The values of effective electron mass and band gap shown here for 7 crystals of two elements were obtained from calculations with PBEsol+D3, run in GPAW. The calculations start from structures that had previously been relaxed with r2SCAN+D3(BJ). The mean atomic mass in the table comes from the formula of each crystal rather than from the calculations.

```
crystal,mean atomic mass (u),electron mass (mₑ),band gap (eV)
HgS (Pnma),116.3,0.332,1.38
AsI3 (R-3),113.9,0.682,2.11
InSe (P-6m2),96.9,0.067,0.30
GaSe (P-6m2),74.3,0.113,0.89
AlSe (P-6m2),53.0,0.636,1.13
BrF3 (Cmc2_1),34.2,1.487,2.19
BeCl2 (Ibam),26.6,0.376,6.51
```

- On the whole, band gap and effective electron mass rise together in this table: where the band gap is larger, the effective electron mass is mostly larger too.
- A departure from this pattern is seen for BeCl2 and AsI3. Their band gaps are 6.51 eV and 2.11 eV, so BeCl2 has the larger band gap, but the effective electron masses are 0.376 mₑ and 0.682 mₑ, so the effective electron mass of BeCl2 is smaller.
- The mean band gap is 0.77 eV for the 3 crystals that contain selenium and 3.05 eV for all other entries.